Calculated Fermi velocity and density of states near the Fermi level for crystals that contain copper

Calculated with r2SCAN in GPAW, the Fermi velocity and density of states near the Fermi level of 18 crystals that contain copper are collected in the table below. PBEsol was used beforehand to relax the crystal structures. Mean atomic masses in the table follow from the formulas and are not results of the calculations.

| crystal | structure | mean Fermi velocity (×10⁵ m/s) | DOS within 0.2 eV of the Fermi level (states/eV per atom) | mean atomic mass (u) |
|---|---|---|---|---|
| Co2CuMo | P4/mmm | 2.8 | 0.989 | 69.34 |
| CuAuSn2 | P-3m1 | 12.0 | 0.300 | 124.48 |
| CuO | wurtzite | 2.4 | 1.077 | 39.77 |
| CuAgSn2 | P-3m1 | 11.0 | 0.323 | 102.21 |
| Cu2IN | C2 | 3.4 | 0.645 | 67.00 |
| CuAgPdBi | P3m1 | 8.0 | 0.360 | 121.70 |
| CuSbS2 | P3m1 | 3.9 | 0.600 | 62.36 |
| Cu3Si | Fm-3m | 11.5 | 0.211 | 54.68 |
| CuSn | NiAs type | 11.9 | 0.312 | 91.13 |
| CuW | Pmma | 4.9 | 0.557 | 123.69 |
| ScCu2 | I4/mmm | 5.4 | 0.352 | 57.35 |
| TiCu | P4/nmm | 4.0 | 0.566 | 55.71 |
| ScCu | CsCl type | 5.5 | 0.620 | 54.25 |
| NiCu | R-3m | 3.7 | 0.795 | 61.12 |
| Al2CoCu | Heusler | 5.5 | 0.509 | 44.11 |
| Cu3Sn | Cu3Au type | 11.5 | 0.263 | 77.34 |
| Al2CoCu | P2/m | 4.5 | 0.516 | 44.11 |
| InCuAg2 | P3m1 | 11.2 | 0.255 | 98.53 |

Where the density of states near the Fermi level is higher, the Fermi velocity tends to be lower. Not every pair follows this. For ScCu, the density of states near the Fermi level is higher than for Al2CoCu (P2/m) (0.620 states/eV per atom against 0.516 states/eV per atom), but the Fermi velocity is higher (5.5 ×10⁵ m/s against 4.5 ×10⁵ m/s).

Another such case involves CuSn and InCuAg2. Although the density of states near the Fermi level of CuSn (0.312 states/eV per atom) is higher than that of InCuAg2 (0.255 states/eV per atom), the Fermi velocity of CuSn is higher, at 11.9 ×10⁵ m/s compared with 11.2 ×10⁵ m/s. Of the crystals in the table, 4 contain tin. Their mean Fermi velocity is 11.6 ×10⁵ m/s, while the remaining ones average 5.5 ×10⁵ m/s.